Calculated change in volume per atom, density of states near the Fermi level and distance to the site's neighbours of point defects in crystals that contain titanium

The following table summarises the change in volume per atom, density of states near the Fermi level and distance to the site's neighbours of 12 point defects in crystals that contain titanium, each calculated with r2SCAN as implemented in VASP.

```
crystal	crystal structure	defect	change in volume (%)	DOS within 0.4 eV of the Fermi level (states/eV per atom)	mean distance to neighbours (Å)
TiMoP2	Imm2	As-doped, cell of 36 atoms	0.7	0.280	2.544
Ti2SeS	Imm2	25% Te	3.4	0.325	2.656
Ti4Si7Ge	C2	25% Hf	3.8	0.330	2.738
Sr2TiTaO6	P4/mmm	25% Bi	1.3	0.351	2.828
TiAl3	I4/mmm	25% V	-1.8	0.378	2.759
TiN	rock salt	3.7% Nb	0.5	0.406	2.168
ZrTi3N4	Cmmm	6.25% O	0.3	0.410	2.264
TiMo3CN3	P3m1	16.7% B	2.6	0.454	2.343
Ti2Ga2PtRh	P-6m2	25% Nb	0.9	0.542	2.852
Ti2C	Fd-3m	6.25% S	1.6	0.559	2.301
Ti8CN3	P-4m2	B-doped, cell of 24 atoms	1.7	0.565	2.139
TiAl	P4/mmm	In-doped, cell of 32 atoms	1.1	0.797	2.899
```

In this table, the distance to the site's neighbours and the density of states near the Fermi level show no clear relation to each other. At the two ends of the range in distance to the site's neighbours are In-doped TiAl, with 2.899 Å, and B-doped Ti8CN3, with 2.139 Å. The 4 crystals that contain nitrogen have a mean distance to the site's neighbours of 2.228 Å, compared with 2.697 Å for the remaining crystals.